## Results for crystals that contain niobium (density and density of states near the Fermi level)

I calculated the density and density of states near the Fermi level of 14 crystals that contain niobium with PBE, using CP2K, and the values are collected in the table below.

```
crystal                density (g/cm³)  DOS within 0.2 eV of the Fermi level (states/eV per atom)
NbWSiC (Pmm2)                      9.6                                                        0.4
Ta2NbP3 (P-6)                      8.4                                                        0.4
Ta2Nb2CN3 (C2/m)                  11.6                                                        0.3
TiNbSiGe (Pmmm)                    6.2                                                        0.6
TiNbAl2 (P4/mmm)                   4.9                                                        0.7
Hf2TiNb2N5 (I4mm)                 10.0                                                        0.4
TiNbCl6 (Fm-3m)                    2.6                                                        0.7
TaNbRe2 (P2/m)                    16.5                                                        0.5
NbAl2Ir (I-4m2)                    9.1                                                        0.6
TiNbSi4 (F222)                     4.8                                                        0.3
NbPtSi (half-Heusler)              9.6                                                        1.4
NbAl6W (P4/mmm)                    5.8                                                        0.4
NbB2 (P6/mmm)                      6.8                                                        0.4
NbSi3C4 (P3m1)                     4.1                                                        0.3
```

I get the highest density for TaNbRe2 (16.5 g/cm³) and the lowest density for TiNbCl6 (2.6 g/cm³). Density of states near the Fermi level and density don't seem to be connected here in any obvious way. Split by whether they contain tantalum, the crystals give mean densities of 12.2 g/cm³ (those 3) and 6.7 g/cm³ (the rest).